## Maximum atomic spin moment and density of states near the Fermi level of titanium vacancies

For 8 titanium vacancies we compute the maximum atomic spin moment and density of states near the Fermi level with PBEsol, using VASP, and collect the results in the table below.

```
crystal    crystal structure                                                       defect  max. spin moment of an atom (μB)  DOS within 0.4 eV of the Fermi level (states/eV per atom)
Ti2Ni           antifluorite                                 Ti vacancy, cell of 23 atoms                              0.00                                                       1.54
Ti2NbCo8W               Pmm2  Ti vacancy (next to 12 Co, 2 Nb and 2 Ti), cell of 23 atoms                              0.15                                                       1.47
TiNi4Mo                F-43m                                 Ti vacancy, cell of 23 atoms                              0.23                                                       1.45
TiCdNi                 P-62m                                 Ti vacancy, cell of 26 atoms                              0.10                                                       0.99
TiVBe4                 F-43m                                 Ti vacancy, cell of 23 atoms                              0.00                                                       0.81
BaTi2Sb2S             P4/mmm                                 Ti vacancy, cell of 23 atoms                              0.74                                                       0.77
TiBe3                   R-3m                  Ti vacancy (16-fold site), cell of 35 atoms                              0.47                                                       0.54
Ti2MnFeO6                 R3                   Ti vacancy (site 2 of 2), cell of 39 atoms                              3.88                                                       0.49
```

On the whole, the density of states near the Fermi level falls as the maximum atomic spin moment rises, although the trend admits exceptions. One exception concerns the Ti vacancy in Ti2NbCo8W and the Ti vacancy in TiVBe4: the Ti vacancy in Ti2NbCo8W has the larger maximum atomic spin moment, 0.15 μB compared with 0.00 μB, but its density of states near the Fermi level, 1.47 states/eV per atom, is higher than the 0.81 states/eV per atom of the Ti vacancy in TiVBe4.